Calculated values of band gap, birefringence and volume per atom for crystals that contain magnesium

I ran r2SCAN calculations in the unnamed code for 8 crystals that contain magnesium, and the table gives the band gap, birefringence and volume per atom that came out of them.

```
crystal             band gap (eV)  birefringence, extraordinary less ordinary index  volume per atom (Å³)
Mg2AlAgTe4 (I-42m)            2.3                                            -0.048                  32.3
Mg4Te3Se (Pm-3m)              1.0                                             0.000                  25.0
Mg4BeSe5 (I-4)                3.5                                             0.002                  24.2
Mg8Se3S5 (P3m1)               3.4                                             0.003                  24.0
CaMgAlAgS4 (I-4)              2.7                                            -0.085                  23.8
Lu2MgHfO6 (R3)                5.2                                            -0.051                  12.4
MgHfO3 (R-3)                  5.6                                            -0.136                  11.5
MgAl2O4 (spinel)              6.2                                             0.000                   9.4
```

Crystals with a larger volume per atom mostly have a smaller band gap. Compare Mg4BeSe5 with CaMgAlAgS4. Although Mg4BeSe5 has the larger volume per atom, 24.2 Å³ against 23.8 Å³, its band gap of 3.5 eV is larger than that of CaMgAlAgS4, 2.7 eV. If I take the 3 crystals that contain oxygen, their volumes per atom average 11.1 Å³. For the rest of the table the average is 25.9 Å³. The largest volume per atom in the table belongs to Mg2AlAgTe4, at 32.3 Å³, and the smallest to MgAl2O4, at 9.4 Å³.